## Crystals of the CsCl type and their computed maximum atomic spin moment, volume per atom and density

Here is what I got for 7 crystals of the CsCl type. The table lists their maximum atomic spin moment, volume per atom and density, all calculated with LDA in VASP.

| crystal | max. spin moment of an atom (μB) | volume per atom (Å³) | density (g/cm³) |
|---|---|---|---|
| MnHg | 3.339 | 16.0 | 13.26 |
| CoRh | 1.547 | 11.9 | 11.25 |
| GdAg | 6.782 | 22.7 | 9.71 |
| ErCd | 2.338 | 24.1 | 9.62 |
| DyY | 4.622 | 29.2 | 7.15 |
| CoSi | 0.202 | 10.2 | 7.08 |
| AlFe | 0.674 | 11.2 | 6.12 |

Crystals with a larger maximum atomic spin moment mostly have a larger volume per atom as well, though not in every case. I'd point to MnHg and ErCd as one exception. The maximum atomic spin moment is 3.339 μB for MnHg and 2.338 μB for ErCd, while the volume per atom is 16.0 Å³ for MnHg and 24.1 Å³ for ErCd, so the volume per atom of MnHg is smaller despite its larger maximum atomic spin moment. I get the largest maximum atomic spin moment for GdAg, 6.782 μB, and the smallest maximum atomic spin moment for CoSi, 0.202 μB.